Using SIESTA, I obtained the elastic constant C11, longitudinal speed of sound and Poisson's ratio of 14 crystals of two elements at the PBEsol+D3(BJ) level. These calculated values are listed in the table.

```json
[
  {"crystal": "GaP", "structure": "wurtzite", "C11 (GPa)": 162, "longitudinal speed of sound (km/s)": 6.08, "Poisson's ratio": 0.252},
  {"crystal": "Al2O3", "structure": "R-3c", "C11 (GPa)": 465, "longitudinal speed of sound (km/s)": 10.68, "Poisson's ratio": 0.232},
  {"crystal": "NaCl", "structure": "rock salt", "C11 (GPa)": 71, "longitudinal speed of sound (km/s)": 4.84, "Poisson's ratio": 0.254},
  {"crystal": "SiC", "structure": "P6_3mc", "C11 (GPa)": 501, "longitudinal speed of sound (km/s)": 12.11, "Poisson's ratio": 0.174},
  {"crystal": "GaAs", "structure": "Pa-3", "C11 (GPa)": 132, "longitudinal speed of sound (km/s)": 4.80, "Poisson's ratio": 0.246},
  {"crystal": "CdTe", "structure": "wurtzite", "C11 (GPa)": 62, "longitudinal speed of sound (km/s)": 3.21, "Poisson's ratio": 0.383},
  {"crystal": "ZnTe", "structure": "wurtzite", "C11 (GPa)": 84, "longitudinal speed of sound (km/s)": 3.75, "Poisson's ratio": 0.337},
  {"crystal": "GaN", "structure": "wurtzite", "C11 (GPa)": 330, "longitudinal speed of sound (km/s)": 7.20, "Poisson's ratio": 0.268},
  {"crystal": "CdSe", "structure": "zinc blende", "C11 (GPa)": 67, "longitudinal speed of sound (km/s)": 3.58, "Poisson's ratio": 0.400},
  {"crystal": "InAs", "structure": "wurtzite", "C11 (GPa)": 96, "longitudinal speed of sound (km/s)": 4.07, "Poisson's ratio": 0.313},
  {"crystal": "InAs", "structure": "Pa-3", "C11 (GPa)": 96, "longitudinal speed of sound (km/s)": 3.92, "Poisson's ratio": 0.311},
  {"crystal": "In2O3", "structure": "R-3c", "C11 (GPa)": 278, "longitudinal speed of sound (km/s)": 5.79, "Poisson's ratio": 0.331},
  {"crystal": "HgTe", "structure": "wurtzite", "C11 (GPa)": 67, "longitudinal speed of sound (km/s)": 2.86, "Poisson's ratio": 0.404},
  {"crystal": "SiC", "structure": "wurtzite", "C11 (GPa)": 506, "longitudinal speed of sound (km/s)": 12.09, "Poisson's ratio": 0.176}
]
```

I observe a general tendency for the elastic constant C11 to be higher in crystals whose longitudinal speed of sound is higher, with some exceptions. This does not hold for NaCl and InAs (Pa-3). Although NaCl has the higher longitudinal speed of sound (4.84 km/s against 3.92 km/s), its elastic constant C11 (71 GPa) is lower than that of InAs (Pa-3) (96 GPa). Of the crystals in the table, 3 contain tellurium. Their elastic constant C11 averages 71 GPa, against 246 GPa for all others.